# Computed mean nearest-neighbour distance and density of crystals that contain niobium

Below are calculated mean nearest-neighbour distance and density for 9 crystals that contain niobium. The calculations used PW91 and ran in VASP. One column needs no calculation. The mean atomic mass comes straight from the formula. Whether all of these crystals can be made is a separate question. These calculations do not answer it. Some of the crystals are known only on paper.

| crystal | mean nearest-neighbour distance (Å) | mean atomic mass (u) | density (g/cm³) |
|---|---|---|---|
| NbBi (I4_1md) | 2.90 | 151 | 10.65 |
| NbMo (Cmmm) | 2.79 | 94 | 9.25 |
| Nb2InC (P6_3/mmc) | 2.41 | 78 | 8.10 |
| TaNbCN (P3m1) | 2.22 | 75 | 11.32 |
| Nb2Al (P6_3/mmc) | 2.71 | 71 | 6.80 |
| NbMnAlCo (F-43m) | 2.57 | 58 | 7.39 |
| NbC (rock salt) | 2.26 | 52 | 7.59 |
| TaNbO5 (Pm) | 1.95 | 51 | 5.87 |
| K2TaNbO6 (Imm2) | 2.12 | 45 | 5.57 |

There is a clear trend. A higher density tends to come with a higher mean atomic mass. A few crystals may break it. The tendency does not hold for TaNbCN and NbMo. With 11.32 g/cm³ against 9.25 g/cm³, TaNbCN has the higher density, but with 75 u against 94 u, its mean atomic mass is lower.

Why is NbMo less dense than TaNbCN, when its atoms are heavier? They take up more room: 16.95 Å³ per atom against 11.00 Å³. That extra room more than makes up for the extra mass. NbC breaks the pattern too when set beside Nb2Al. It has the higher density of the two, 7.59 g/cm³ against 6.80 g/cm³. Its mean atomic mass of 52 u is still lower than the 71 u found for Nb2Al. More room per atom explains the result. At 17.32 Å³, the atoms of Nb2Al have more space than those of NbC, at 11.48 Å³. This outweighs their greater mass and makes Nb2Al the less dense crystal.